Crystals of three elements: transverse speed of sound, minimum optical phonon frequency and density

Below are transverse speed of sound, minimum optical phonon frequency and density of 8 crystals of three elements. All values were calculated with MACE-MPA-0 using MACE.

| crystal | transverse speed of sound (km/s) | min. optical phonon at Γ (cm⁻¹) | density (g/cm³) |
|---|---|---|---|
| Ag2PbTe3 (Cc) | 0.8 | 17.65 | 6.323 |
| Ni3IrSi8 (R-3m) | 2.7 | 53.72 | 5.856 |
| Al2CuAg (R3m) | 2.2 | 71.70 | 6.018 |
| Hf2MnNi (P4/mmm) | 2.3 | 72.22 | 12.322 |
| MgCd6O7 (C2/m) | 2.5 | 77.15 | 7.365 |
| CdAl2O4 (R3m) | 3.0 | 90.07 | 4.851 |
| Al6PN5 (Cm) | 5.3 | 139.85 | 3.006 |
| TiNbAl4 (Amm2) | 4.3 | 171.03 | 4.322 |

As a rule, the entries with higher transverse speeds of sound show lower densities. Counterexample: Hf2MnNi, transverse speed of sound 2.3 km/s, density 12.322 g/cm³, against Ag2PbTe3, transverse speed of sound 0.8 km/s, density 6.323 g/cm³. The transverse speed of sound is higher for Hf2MnNi, the density higher. 4 entries contain aluminium. Their density averages 4.549 g/cm³, compared with 7.966 g/cm³ for the others.